The table below gives the density, mean nearest-neighbour distance and formation energy of 11 crystals that contain nickel, as calculated with PBEsol in the unnamed code.

| crystal | structure | density (g/cm³) | mean nearest-neighbour distance (Å) | formation energy (eV/atom) |
|---|---|---|---|---|
| CaNiBN | P4/nmm | 4.481 | 1.82 | -0.9385 |
| MgCd2NiO4 | P3m1 | 5.662 | 2.02 | -1.2383 |
| Ni5PdSi5Ge | Pmm2 | 7.047 | 2.32 | -0.4822 |
| TiCoNiSi6 | Imm2 | 4.514 | 2.35 | -0.4315 |
| NiPd2IrSi4 | Pm | 8.649 | 2.37 | -0.6353 |
| NiIr2RuSi8 | Cmmm | 7.300 | 2.38 | -0.4787 |
| GaNiPdAs | Pmn2_1 | 8.798 | 2.39 | -0.4345 |
| Al6CoNiRu | Imm2 | 4.566 | 2.44 | -0.3224 |
| FeNi3 | I4/mmm | 9.089 | 2.47 | -0.0665 |
| Ga2CoNi | P4/mmm | 9.138 | 2.47 | -0.3692 |
| NiCuAu2Sn4 | C2/m | 10.428 | 2.61 | -0.2188 |

The values of density lie between 4.481 g/cm³, found for CaNiBN, and 10.428 g/cm³, found for NiCuAu2Sn4. Taken as a whole, the table shows a larger mean nearest-neighbour distance for crystals whose density is higher. Compare NiPd2IrSi4 and Al6CoNiRu: the density is higher for NiPd2IrSi4 (8.649 g/cm³ against 4.566 g/cm³), whereas the mean nearest-neighbour distance of NiPd2IrSi4 is smaller (2.37 Å against 2.44 Å). This does not follow the tendency. The mean nearest-neighbour distance of CaNiBN is 1.82 Å, that of TiCoNiSi6 is 2.35 Å, even though the two crystals hardly differ in density (4.481 g/cm³ and 4.514 g/cm³). These calculations leave open whether every crystal listed can be synthesised. Several of them exist only on paper.